### Young's modulus and volume per atom in crystals that contain gallium

Listed here are 12 crystals that contain gallium with their Young's modulus and volume per atom, as calculated with PBEsol in the unnamed plane-wave code.

| crystal | structure | Young's modulus (GPa) | volume per atom (Å³) |
|---|---|---|---|
| Ti6Al5Ga | C2/m | 179.44 | 15.655 |
| Ga7InSb8 | F-43m | 68.46 | 29.337 |
| Ga5InP6 | P3m1 | 118.41 | 20.942 |
| GaNi9Ge2 | P-3m1 | 253.12 | 10.957 |
| AlGa4As2P3 | R3m | 118.78 | 21.169 |
| Nb2GaC | P6_3/mmc | 293.13 | 14.175 |
| GaAgO2 | R-3m | 134.38 | 11.910 |
| Ga4GeSb2Te | I-42m | 75.89 | 27.407 |
| AlGa4InAs6 | Cm | 97.88 | 23.537 |
| Al4GaN5 | I-4 | 290.58 | 10.656 |
| Ga4SbAs2P | P-42m | 101.34 | 23.374 |
| Al3GaIn2N6 | P3m1 | 215.67 | 12.217 |

No crystal here exceeds the volume per atom of Ga7InSb8, which is 29.337 Å³, and none falls below that of Al4GaN5, which is 10.656 Å³. A larger volume per atom mostly goes with a lower Young's modulus in this table. Nb2GaC has a larger volume per atom than GaNi9Ge2 (14.175 Å³ against 10.957 Å³), yet its Young's modulus is higher: 293.13 GPa against 253.12 GPa.